The densities of states near the Fermi level given here for 9 crystals that contain molybdenum were obtained by calculation, with LDA as the method and VASP as the code. The structures used here were relaxed beforehand with PBEsol, a separate method from the one used for the properties. While the other values are calculated, the mean atomic mass is simply obtained from the chemical formula.

| crystal | structure | DOS within 0.2 eV of the Fermi level (states/eV per atom) | mean atomic mass (u) |
|---|---|---|---|
| ZrTiMoN3 | P3m1 | 0.5 | 46.18 |
| MoCS | Cmc2_1 | 0.2 | 46.67 |
| Mo2N | P-31m | 0.6 | 68.64 |
| CoAgMo6 | Pm-3 | 1.2 | 92.81 |
| PdMoGe | P4/nmm | 0.6 | 91.67 |
| RuMoGe2 | P2_1 | 0.6 | 85.57 |
| Zr3MoN4 | Cmmm | 0.3 | 53.21 |
| CrMoB8 | C2/m | 0.1 | 23.44 |
| NbMo | Cmmm | 0.6 | 94.43 |

The highest density of states near the Fermi level in this set belongs to CoAgMo6 (1.2 states/eV per atom), and the lowest density of states near the Fermi level belongs to CrMoB8 (0.1 states/eV per atom). In general, a higher mean atomic mass goes along with a higher density of states near the Fermi level in these crystals, with some exceptions. The tendency does not hold for MoCS and ZrTiMoN3. Here the crystal with the higher mean atomic mass is MoCS (46.67 u against 46.18 u), but the density of states near the Fermi level of MoCS (0.2 states/eV per atom) is lower than that of ZrTiMoN3 (0.5 states/eV per atom). A similar mean atomic mass, 92.81 u for CoAgMo6 and 94.43 u for NbMo, does not lead to a similar density of states near the Fermi level here: the values are 1.2 states/eV per atom and 0.6 states/eV per atom.